The table lists the degree of spin polarisation near the Fermi level, density and formation energy of 10 crystals that contain nickel, calculated with optB86b-vdW in VASP 6.6.1. The column for mean atomic mass follows directly from each formula and involves no calculation of the crystal.

| crystal | structure | degree of spin polarisation (%) | mean atomic mass (u) | density (g/cm³) | formation energy (eV/atom) |
|---|---|---|---|---|---|
| MnNiPdPt | Pmmm | 0.3 | 103.78 | 12.719 | -0.204 |
| MnNi4Ge3 | Im-3m | 6.8 | 63.45 | 8.565 | -0.139 |
| MnFeNi6 | P4/mmm | 36.3 | 57.87 | 8.780 | -0.091 |
| CoNiPdPt | Pmmm | 71.1 | 104.78 | 13.338 | -0.009 |
| Co2Ni | P4/nmm | 72.9 | 58.85 | 9.239 | 0.003 |
| Fe2Ni | Cmme | 0.1 | 56.79 | 8.551 | 0.020 |
| FeNi | CsCl type | 82.8 | 57.27 | 8.448 | 0.104 |
| Ni2ReSi | Heusler | 4.6 | 82.92 | 11.431 | 0.107 |
| CrFeNiCu | P4mm | 22.5 | 57.52 | 8.573 | 0.132 |
| ZnCrFeNi | P4mm | 5.5 | 57.98 | 7.767 | 0.253 |

For these crystals, the degree of spin polarisation near the Fermi level is not a useful indicator of the mean atomic mass.